### Table of volume per atom, formation energy and net spin moment per atom outside the frozen 4f shells for crystals that contain holmium

Below are the volume per atom, formation energy and net spin moment per atom outside the frozen 4f shells of 18 crystals that contain holmium, all calculated with PBE+U using VASP 6.6.1.

| crystal | volume per atom (Å³) | formation energy (eV/atom) | net moment per atom, without frozen 4f (μB) |
|---|---|---|---|
| Gd4HoTl3 (I4/mcm) | 29.96 | -0.285 | 3.841 |
| Eu3Ho5Ga3Fe (P6_3mc) | 26.92 | -0.218 | 1.852 |
| Li3GdHo2Pb3 (Imm2) | 24.22 | -0.459 | 0.825 |
| RbHoFeF6 (Imma) | 19.68 | -3.515 | 0.000 |
| GdHo2Fe2Ge7 (Amm2) | 18.59 | -0.535 | 0.589 |
| K3HoV2O8 (P-3m1) | 17.09 | -2.740 | 0.000 |
| SrHoMn4O7 (Cmc2_1) | 14.96 | -2.473 | 0.048 |
| GdHo3Ir14C6 (P6/mmm) | 14.33 | -0.010 | 0.295 |
| BaHoFe4O7 (P2_1) | 14.33 | -2.271 | 0.077 |
| BaHoVO4 (Aem2) | 14.19 | -3.152 | 0.286 |
| BaHoCo4O7 (Cmc2_1) | 13.96 | -2.123 | 0.077 |
| HoCrTeO6 (P-31c) | 12.59 | -2.548 | 0.333 |
| HoMnBO4 (Pmc2_1) | 12.25 | -3.066 | 0.000 |
| LiHoMn2F8 (I422) | 12.24 | -3.461 | 0.000 |
| HoFeO3 (Pnma) | 11.44 | -2.903 | 0.000 |
| HoCrO3 (Pnma) | 11.27 | -3.233 | 0.000 |
| NdHoNi2O6 (P4/mmm) | 10.85 | -2.321 | 0.200 |
| HoCrSi2O7 (Cmme) | 10.75 | -3.157 | 0.000 |

Of the crystals in the table, GdHo3Ir14C6 has the highest formation energy, at -0.010 eV/atom, and RbHoFeF6 has the lowest formation energy, at -3.515 eV/atom. Where the net spin moment per atom outside the frozen 4f shells is larger, the formation energy is mostly higher too. Against this trend, BaHoVO4 has a formation energy of -3.152 eV/atom, which is lower than the -2.473 eV/atom of SrHoMn4O7, although its net spin moment per atom outside the frozen 4f shells of 0.286 μB is larger than the 0.048 μB of SrHoMn4O7. Averaged over the 4 crystals that contain gadolinium, the formation energy is -0.322 eV/atom. For the rest it is -2.656 eV/atom.

These results say nothing about whether every crystal here can be made. Some are known only from calculations.